Crystals that contain selenium: volume per atom, transverse speed of sound and density

Here we collect the volume per atom, transverse speed of sound and density of 8 crystals that contain selenium. The values come from calculations with PBE, run in Quantum ESPRESSO. The mean atomic mass comes from the chemical formula, not from the calculations.

```
crystal               mean atomic mass (u)  volume per atom (Å³)  transverse speed of sound (km/s)  density (g/cm³)
Li2Se (antifluorite)                  31.0                 18.00                               3.0              2.9
Mg3Se2S (P3m1)                        43.8                 25.60                               2.5              2.8
MgCdSeS (P3m1)                        61.9                 26.47                               2.1              3.9
Zn2TeSe (P3m1)                        84.3                 26.50                               2.1              5.3
Cd3HgSeS3 (P3m1)                      89.1                 27.25                               1.7              5.4
HgSe (zinc blende)                   139.8                 30.72                               1.4              7.6
BaSeS (Cc)                            82.8                 32.15                               1.7              4.3
Hg4TeSe3 (P-43m)                     145.9                 32.27                               1.3              7.5
```

The volume per atom tends to fall as the transverse speed of sound rises. When the transverse speed of sound is higher, the volume per atom is mostly smaller. BaSeS and HgSe go against this trend. BaSeS has the higher transverse speed of sound of the two, 1.7 km/s against 1.4 km/s. Yet its volume per atom is larger: 32.15 Å³ against 30.72 Å³.